# Computed density and estimated Vickers hardness of crystals of three elements

This page collects the density and estimated Vickers hardness of 11 crystals of three elements, as calculated with MACE-MPA-0 in MACE. The mean atomic mass is not a calculated result. It follows directly from the chemical formula.

| crystal | density (g/cm³) | mean atomic mass (u) | estimated Vickers hardness (GPa) |
|---|---|---|---|
| SiGe4Sn (P2_1) | 4.92 | 73 | 5.3 |
| GaAlSb2 (P3m1) | 4.73 | 85 | 3.9 |
| GeSiC2 (P3m1) | 4.52 | 31 | 18.8 |
| Al3Ga4As7 (Cm) | 4.46 | 63 | 5.2 |
| Si2SnN4 (Pm) | 4.41 | 33 | 10.0 |
| Ga7AsP6 (Imm2) | 4.18 | 53 | 6.3 |
| Ga3InP4 (Cm) | 4.15 | 56 | 5.8 |
| Si5CN8 (R-3m) | 3.80 | 19 | 25.1 |
| Si3GeC2 (Imm2) | 3.77 | 30 | 10.4 |
| Si7GeSn2 (Cm) | 3.61 | 51 | 5.1 |
| Si6SnC (P-42m) | 3.31 | 37 | 3.9 |

Taking only the 4 crystals that contain carbon, the mean estimated Vickers hardness is 14.6 GPa. For the others it is 5.9 GPa. Broadly speaking, crystals whose mean atomic mass is higher mostly have a lower estimated Vickers hardness. One exception is SiGe4Sn against Si6SnC: SiGe4Sn has the higher mean atomic mass (73 u against 37 u), yet its estimated Vickers hardness is higher, at 5.3 GPa compared with 3.9 GPa.